# Computed mean nearest-neighbour distance, ionisation energy, electron affinity and band gap for films with (11-20) faces

For 10 films with (11-20) faces, we calculate the mean nearest-neighbour distance, ionisation energy, electron affinity and band gap with LDA, running the calculations in SIESTA, and collect the results in the table below.

| crystal | crystal structure | film | mean nearest-neighbour distance (Å) | ionisation energy (eV) | electron affinity (eV) | band gap (eV) |
|---|---|---|---|---|---|---|
| GeSn2C(11-20) | R3m | 7.8 Å | 2.280 | 4.40 | 4.25 | 0.146 |
| Li2S(11-20) | P6_3/mmc | 9.7 Å | 2.295 | 5.04 | 2.03 | 3.006 |
| ZnSe(11-20) | wurtzite | 6.0 Å | 2.396 | 6.06 | 3.48 | 2.579 |
| Zn2TeSe(11-20) | R3m | 6.2 Å | 2.459 | 5.63 | 3.90 | 1.731 |
| Al2Ga4Sb3As3(11-20) | – | 8 Å, Sb at the surface | 2.467 | 4.63 | 4.07 | 0.558 |
| NiPtTe2(11-20) | R3m | 3.9 Å | 2.486 | 5.19 | 5.02 | 0.173 |
| InAs(11-20) | wurtzite | 4.3 Å | 2.577 | 5.41 | 3.67 | 1.742 |
| GeTe(11-20) | R3m | 8.4 Å | 2.787 | 4.87 | 4.20 | 0.671 |
| Pb2TeSe(11-20) | R-3m | 4.4 Å | 2.881 | 4.93 | 3.65 | 1.286 |
| Ba2PCl(11-20) | R-3m | 9.1 Å | 3.022 | 2.70 | 1.47 | 1.232 |

NiPtTe2(11-20) has the largest electron affinity in the table, 5.02 eV, while Ba2PCl(11-20) has the smallest, 1.47 eV. The table shows an opposing tendency: a larger electron affinity usually goes with a smaller band gap. The trend does not hold for InAs(11-20) and Ba2PCl(11-20). The electron affinity of InAs(11-20) (3.67 eV) exceeds that of Ba2PCl(11-20) (1.47 eV), while the band gap of InAs(11-20) (1.742 eV) is larger than the 1.232 eV of Ba2PCl(11-20).